For 15 point defects in crystals that contain platinum, the outward shift of the neighbours and defect formation energy listed here were calculated with PBE, using the unnamed plane-wave code.

```
crystal,crystal structure,defect,mean outward shift of neighbours (Å),defect formation energy (eV)
HfPtBi,I4mm,"Pt-on-Bi antisite, cell of 27 atoms",-0.03,-0.90
Pt3Te4,R-3m,"Pt vacancy (next to 3 Pt and 3 Te), cell of 27 atoms",-0.16,1.09
Ni3Pt,Cu3Au type,"Ni vacancy, cell of 31 atoms",-0.02,1.34
GaHg2PtPb2,R-3m,"Pt-on-Ga antisite, cell of 24 atoms",-0.09,-0.10
Ni3PtSi2Ge2,Pm,"Si-on-Ni antisite (site 1 of 3), cell of 32 atoms",0.04,2.50
GaPt,P2_13,"Ga vacancy, cell of 31 atoms",0.02,1.92
Pt4Se7S,–,"Pt vacancy (site 3 of 3), sheet, cell of 23 atoms",-0.09,3.41
InPt5Pb,P4/mmm,"In-on-Pt antisite (12-fold site), cell of 28 atoms",0.01,-0.18
Pd3PtGe4,Pm,"Ge-on-Pt antisite, cell of 32 atoms",0.05,2.33
Au3Pt5,I4/mmm,"Au vacancy (next to 4 Au and 8 Pt), cell of 31 atoms",-0.06,0.58
NiPt3Si3Ge,Pm,"Si-on-Ge antisite, cell of 32 atoms",-0.07,-0.48
Be12Pt,I4/mmm,"Be vacancy (site 2 of 3), cell of 51 atoms",-0.03,0.15
PtRh,P4/mmm,"Pt-on-Rh antisite, cell of 32 atoms",0.02,0.06
ZrPt3Si4,Pm,"Zr vacancy, cell of 31 atoms",-0.16,1.76
Cs2PtCl6,Fm-3m,"Pt vacancy, cell of 35 atoms",-0.25,4.54
```

With 4.54 eV, the Pt vacancy in Cs2PtCl6 has the highest defect formation energy in the table, and the Pt-on-Bi antisite in HfPtBi has the lowest, at -0.90 eV. Here the outward shift of the neighbours and the defect formation energy appear to vary independently of each other. The energies listed are for neutral defects, with atoms exchanged with the pure elements.